## Effective electron mass and minimum direct gap for a set of crystals that contain aluminium

Below are calculated values of the effective electron mass and minimum direct gap for 8 crystals that contain aluminium. The method is HLE16, and the program is VASP. These calculations start from structures relaxed with r2SCAN.

```
crystal        structure  electron mass (mₑ)  minimum direct gap (eV)
Hf2AlPt2Sb         I-42d               0.796                      0.8
Al4SbAs2P            R3m               0.163                      1.1
AlGaCu2Te2Se2         C2               0.185                      1.4
Al6SbAsP4           C222               0.320                      2.2
Al2Ga3InN6         P-4m2               0.272                      2.2
YAl2Ga3N6          P-4m2               0.336                      2.6
AlIn3O6               R3               0.280                      2.8
ScAl2Ga3N6         P-4m2               0.365                      3.2
```

For these crystals, the effective electron mass and the minimum direct gap appear unrelated. Of all crystals in the table, Hf2AlPt2Sb has the largest effective electron mass, at 0.796 mₑ. The smallest effective electron mass belongs to Al4SbAs2P, at 0.163 mₑ.